**Calculated band gap and volume per atom of crystals that contain yttrium**

The table below lists 10 crystals that contain yttrium with their band gap and volume per atom, all calculated with PBEsol in VASP.

| crystal | structure | band gap (eV) | volume per atom (Å³) |
|---|---|---|---|
| YGaInSb3 | C2/m | 0.0 | 25.8 |
| SrYIr4C4 | F222 | 0.0 | 14.1 |
| YScGa2N4 | Cmmm | 0.0 | 11.4 |
| YAl | CsCl type | 0.0 | 22.6 |
| YScAg6 | R-3m | 0.0 | 18.6 |
| NaYPd10 | P6/mmm | 0.0 | 17.2 |
| Y8Bi3SbS6 | P-6m2 | 0.0 | 27.0 |
| YTlTe2 | I4/mcm | 0.5 | 32.3 |
| YAgTe2 | P3m1 | 0.9 | 30.4 |
| CsYBr2Cl2 | R3m | 4.0 | 33.1 |

There is a tendency for the volume per atom to be larger where the band gap is larger. YAgTe2 and YTlTe2 go against this: the band gap of YAgTe2 is larger (0.9 eV against 0.5 eV), yet its volume per atom is smaller (30.4 Å³ against 32.3 Å³). YScGa2N4 sits at the low end with a volume per atom of 11.4 Å³, and CsYBr2Cl2 at the high end with 33.1 Å³.